# Crystals of space group Pm that contain tin: minimum optical phonon frequency and lattice parameter a

The table lists the minimum optical phonon frequency and lattice parameter a of 12 crystals of space group Pm that contain tin, calculated with GFN1-xTB in tblite 0.8.0.

| crystal | min. optical phonon at Γ (cm⁻¹) | a (Å) |
|---|---|---|
| Si5SnC6 | 122 | 5.547 |
| Si5Sn2C | 14 | 5.573 |
| Si5Sn2Pb | 26 | 5.990 |
| Si5Sn7 | −29 | 6.059 |
| Ge12SnC3 | −67 | 6.633 |
| Si5Ge6Sn | 37 | 7.034 |
| Si3Sn | 19 | 7.066 |
| Si5Ge5Sn2 | −35 | 7.117 |
| SiGe10Sn | 38 | 7.130 |
| Si7GeSn4 | 14 | 7.172 |
| Ge8Sn3C | 31 | 7.201 |
| Si5SnN8 | 94 | 7.827 |

The lattice parameter a ranges from 5.547 Å for Si5SnC6 to 7.827 Å for Si5SnN8. No clear link between the minimum optical phonon frequency and the lattice parameter a can be seen here. For the 6 crystals that contain germanium, the mean lattice parameter a is 7.048 Å. The remaining crystals give 6.344 Å.

Where a phonon frequency is listed as negative, the frequency is in fact imaginary. It follows that the structure cannot be stable in this form.